Data for crystals of space group Cmmm: shear modulus and Poisson's ratio

The table lists the shear modulus and Poisson's ratio of 11 crystals of space group Cmmm, calculated with PBEsol in VASP.

```
crystal,shear modulus (GPa),Poisson's ratio
Y3TiN4,141.28,0.207
Sc3AlN4,159.83,0.207
Sc3InN4,136.61,0.227
Sc3GaN4,135.98,0.235
HfTi2CrN4,186.16,0.235
ScTaO4,95.19,0.297
ZrHfNi4Si4,88.25,0.298
ScZrNi4Si4,78.92,0.301
Al4Ni3Pt,69.84,0.328
IrWO4,92.04,0.357
AgMo3,49.17,0.397
```

The Poisson's ratio shows no steady trend down the group: Sc3AlN4 0.207, Sc3GaN4 0.235, Sc3InN4 0.227. A higher Poisson's ratio mostly goes with a lower shear modulus in these crystals. An exception is HfTi2CrN4: its Poisson's ratio is higher than that of Y3TiN4 (0.235 against 0.207), yet its shear modulus is higher (186.16 GPa against 141.28 GPa). The tendency also fails for IrWO4 relative to ScZrNi4Si4. With a higher Poisson's ratio (0.357 against 0.301), IrWO4 has a shear modulus of 92.04 GPa, which is higher than the 78.92 GPa of ScZrNi4Si4. For the 5 members that contain nitrogen, the mean Poisson's ratio is 0.222. For all other members it is 0.330.